Crystals of 5 elements, calculated formation energy and band gap

For 7 crystals of 5 elements, the formation energy and band gap were calculated with PBEsol using VASP. The results are given below.

| crystal | formation energy (eV/atom) | band gap (eV) |
|---|---|---|
| Ag2HgSiTeSe3 (Cm) | -0.183 | 0.0 |
| Ti2V2Mn2FeCo (P4mm) | -0.336 | 0.0 |
| Sn2Pb3Te3SeS (C2) | -0.381 | 0.0 |
| Al5Ga2InAs6P2 (Pm) | -0.393 | 1.2 |
| Zn4Be2Te2Se3S (Cm) | -0.546 | 1.0 |
| K3NaTeSO8 (P3m1) | -1.681 | 2.5 |
| K3TaNbSbO9 (Amm2) | -2.360 | 2.3 |

The band gap is mostly smaller where the formation energy is higher, though not in every case. The tendency does not hold for Al5Ga2InAs6P2 and Zn4Be2Te2Se3S. The formation energy of Al5Ga2InAs6P2 is higher, -0.393 eV/atom against -0.546 eV/atom, but its band gap, 1.2 eV, is larger than that of Zn4Be2Te2Se3S, 1.0 eV.